We calculated the net spin moment per atom and work function of 13 films with (110) faces with r2SCAN, using the unnamed code. The values are collected below. Before these calculations, all structures had been relaxed with PBEsol.

| crystal | crystal structure | film | net moment per atom (μB) | work function (eV) |
|---|---|---|---|---|
| Fe2CoNiB2(110) | Fmm2 | 7.1 Å | 1.08 | 4.40 |
| TiAu(110) | Pmma | 3.6 Å | 0.76 | 3.96 |
| CoCu2(110) | C2/m | 9.4 Å | 0.63 | 4.19 |
| MnCoNiPt(110) | – | 8 Å, Mn at the surface | 1.73 | 4.76 |
| GdCd(110) | CsCl type | 21.0 Å | 3.95 | 3.50 |
| MnNi2Sn(110) | Heusler | 6.3 Å | 1.19 | 4.56 |
| CoPd(110) | Pmmm | 6.4 Å | 1.18 | 4.92 |
| MnFeNiPt(110) | P4mm | 5.7 Å | 2.07 | 4.63 |
| FeNi(110) | P4/mmm | 8.7 Å | 1.82 | 4.61 |
| FeCo(110) | CsCl type | 9.9 Å | 2.33 | 4.95 |
| Fe5Co4Ni(110) | P4/mmm | 5.9 Å | 2.28 | 4.97 |
| MnCoNiPd(110) | Pmm2 | 8.5 Å | 1.73 | 4.62 |
| NiPd(110) | P4/mmm | 9.4 Å | 0.63 | 4.88 |

The work function varies without a clear pattern when the crystals are ordered by net spin moment per atom.